For 14 germanium vacancies, the defect formation energy and density of states near the Fermi level below were calculated with PBEsol in VASP.

| crystal | crystal structure | defect | defect formation energy (eV) | DOS within 0.4 eV of the Fermi level (states/eV per atom) |
|---|---|---|---|---|
| NbGe2 | P6_222 | Ge vacancy, cell of 26 atoms | 1.319 | 0.39 |
| Sr2Ni2SiGe | Pmm2 | Ge vacancy, cell of 23 atoms | 2.117 | 0.73 |
| ZnNi2Ge | Heusler | Ge vacancy, cell of 31 atoms | 1.724 | 0.52 |
| HfTiSiGe | Pm | Ge vacancy (next to 3 Hf, 2 Si and 4 Ti), cell of 31 atoms | 2.459 | 0.50 |
| Ge3C | P3m1 | Ge vacancy (site 5 of 6), cell of 31 atoms | 0.999 | 0.22 |
| Si2GeC | Cm | Ge vacancy (site 2 of 3), cell of 23 atoms | 0.370 | 0.15 |
| Si3Ge3C2 | P3m1 | Ge vacancy (next to 1 C), cell of 31 atoms | −0.939 | 0.15 |
| Cr6CdGe | Pm-3 | Ge vacancy, cell of 31 atoms | 3.530 | 0.78 |
| TiPdGe | P-62m | Ge vacancy (next to 6 Pd and 3 Ti), cell of 26 atoms | 1.554 | 0.67 |
| V6GaGe | Pm-3 | Ge vacancy, cell of 31 atoms | 4.704 | 1.41 |
| SiGe3Sn2 | P3m1 | Ge vacancy (next to 1 Ge and 3 Si), cell of 23 atoms | 1.456 | 0.27 |
| Ge | diamond | Ge vacancy, cell of 31 atoms | 2.557 | 0.23 |
| Si7Ge2C | Cm | Ge vacancy (next to 2 Ge and 2 Si), cell of 29 atoms | 1.677 | 0.11 |
| SiGe5Sn2 | R3m | Ge vacancy (site 1 of 5), cell of 31 atoms | −0.095 | 0.24 |

Where the density of states near the Fermi level is higher, the defect formation energy tends to be higher as well. The Ge vacancy in TiPdGe and the Ge vacancy in Ge go against it. Although the density of states near the Fermi level of the Ge vacancy in TiPdGe (0.67 states/eV per atom) is higher than that of the Ge vacancy in Ge (0.23 states/eV per atom), its defect formation energy (1.554 eV) is lower than the 2.557 eV of the Ge vacancy in Ge. All defects are neutral. Their energies refer to atoms exchanged with the pure elements.